Table of band gaps for crystals of space group Cmcm

Using FLEUR with WC, we calculated the band gaps of 7 crystals of space group Cmcm. Here are the numbers. All calculations start from structures relaxed with PBE. The mean atomic mass column is derived from the formula alone and is not part of the computed results.

| crystal | mean atomic mass (u) | band gap (eV) |
|---|---|---|
| NiAgAu2Sn2 | 133.0 | 0.00 |
| WSiGe | 94.9 | 0.00 |
| CuAgS | 67.8 | 0.19 |
| MoSiGe | 65.6 | 0.00 |
| ZrCuAgS3 | 59.8 | 0.49 |
| KZrCuS3 | 48.3 | 0.59 |
| LiZnF3 | 25.9 | 4.29 |

On the whole, the mean atomic mass goes down as the band gap goes up: where the band gap is larger, the mean atomic mass is mostly lower. For CuAgS against MoSiGe it works the other way: the larger band gap belongs to CuAgS (0.19 eV against 0.00 eV), but the mean atomic mass of CuAgS is higher (67.8 u against 65.6 u).